**Table of defect formation energy, maximum atomic spin moment and gap between filled and empty levels for point defects in crystals that contain oxygen**

The workflow computed defect formation energy, maximum atomic spin moment and gap between filled and empty levels for 10 point defects in crystals that contain oxygen. It used PBEsol as the method and Quantum ESPRESSO as the program. The results are collected in the following table.

```
crystal	crystal structure	defect	defect formation energy (eV)	max. spin moment of an atom (μB)	gap between filled and empty levels (eV)
ZrTiMn2O6	R3	O interstitial, cell of 41 atoms	-0.32	3.8	0.000
MnCr2O4	spinel	Mn vacancy (site 2 of 2), cell of 27 atoms	1.88	3.8	0.000
LiMnO2	Fddd	Mn vacancy, cell of 31 atoms	2.02	3.1	0.298
LiMnRhO4	Imma	Mn vacancy, cell of 27 atoms	5.76	2.5	0.041
NiCO3	R-3c	O interstitial, cell of 41 atoms	3.45	1.6	0.320
Sr2NiMoO6	I4/m	Mo-on-Ni antisite, cell of 40 atoms	-2.12	1.5	0.000
Cs2NiO2	I4/mmm	Ni interstitial, cell of 26 atoms	2.15	1.3	0.082
HfSnO4	Cmmm	Sn vacancy, cell of 23 atoms	12.12	0.7	0.000
LaYP2O8	I-4m2	P vacancy (site 1 of 2), cell of 35 atoms	12.26	0.3	0.741
NaLiNb2O6	R3	Nb vacancy (site 2 of 2), cell of 39 atoms	16.27	0.3	0.770
```

For the Nb vacancy in NaLiNb2O6, the defect formation energy is 16.27 eV. No other crystal in the table reaches this value. At the other end, the Mo-on-Ni antisite in Sr2NiMoO6 has the lowest defect formation energy, -2.12 eV. The data show an inverse tendency. A larger maximum atomic spin moment generally comes with a lower defect formation energy. The tendency does not hold for every pair. For the Mn vacancy in LiMnO2, the maximum atomic spin moment is larger than for the Mo-on-Ni antisite in Sr2NiMoO6 (3.1 μB and 1.5 μB), but the defect formation energy is higher (2.02 eV and -2.12 eV). Of the crystals in the table, 3 contain nickel. Their mean defect formation energy is 1.16 eV. For the rest the mean is 7.14 eV.

Defect energies are given for atoms exchanged with the pure elements. The defects carry no charge.